This entry records calculated lattice parameter b and lattice parameter a for 6 crystals of space group Ibam. All values were obtained with SevenNet-l3i5 as implemented in SevenNet 0.13.0.

| crystal | b (Å) | a (Å) |
|---|---|---|
| Na3AgS2 | 12.6306 | 6.42 |
| Rb2MnS2 | 13.2498 | 7.11 |
| Y2Br3N | 13.5142 | 7.02 |
| Sr2ZnBi2 | 13.9472 | 7.11 |
| Rb2MnSe2 | 14.0329 | 7.34 |
| Rb2MnTe2 | 14.9383 | 7.68 |

The lattice parameter a ranges from 6.42 Å for Na3AgS2 to 7.68 Å for Rb2MnTe2. Crystals with a larger lattice parameter b tend to have a larger lattice parameter a as well. The tendency does not hold for Y2Br3N and Rb2MnS2. Although the lattice parameter b of Y2Br3N is larger (13.5142 Å, compared with 13.2498 Å), its lattice parameter a of 7.02 Å is smaller than the 7.11 Å of Rb2MnS2. The lattice parameter a increases monotonically in the series Rb2MnS2 7.11 Å, Rb2MnSe2 7.34 Å, Rb2MnTe2 7.68 Å, in which one element descends through its group. Averaged over the 3 crystals that contain rubidium, the lattice parameter a is 7.38 Å. For the others the average is 6.85 Å.